The table lists shear modulus, volume per atom and density for 10 crystals that contain vanadium, calculated with PET-MAD-S 1.6 in UPET.

```
crystal    structure  shear modulus (GPa)  volume per atom (Å³)  density (g/cm³)
VPt2            Immm               100.30                  14.4           16.932
Ta3V2C5         C2/m               149.45                  10.3           11.334
Ta4V3C7         R-3m               157.34                  10.2           11.168
HfNb2V2N5        R3m               101.73                  10.2            8.746
ZrVRu          P-62m                29.65                  16.8            7.992
NbVN2           Pmm2               224.00                   9.8            7.298
NbVSi2          Pmmm                66.78                  14.4            5.759
V2GaInO8         P-1                65.96                  10.5            5.475
HfTi2VSi8         Cm                99.00                  14.3            5.333
Ta3VS10          P-4                21.83                  23.0            4.718
```

Of all entries, NbVN2 reaches the highest shear modulus (224.00 GPa), while Ta3VS10 has the lowest (21.83 GPa). The volume per atom and the shear modulus tend to move in opposite directions across the table. Counterexample: VPt2, volume per atom 14.4 Å³, shear modulus 100.30 GPa, against V2GaInO8, volume per atom 10.5 Å³, shear modulus 65.96 GPa. The volume per atom is larger for VPt2, the shear modulus higher.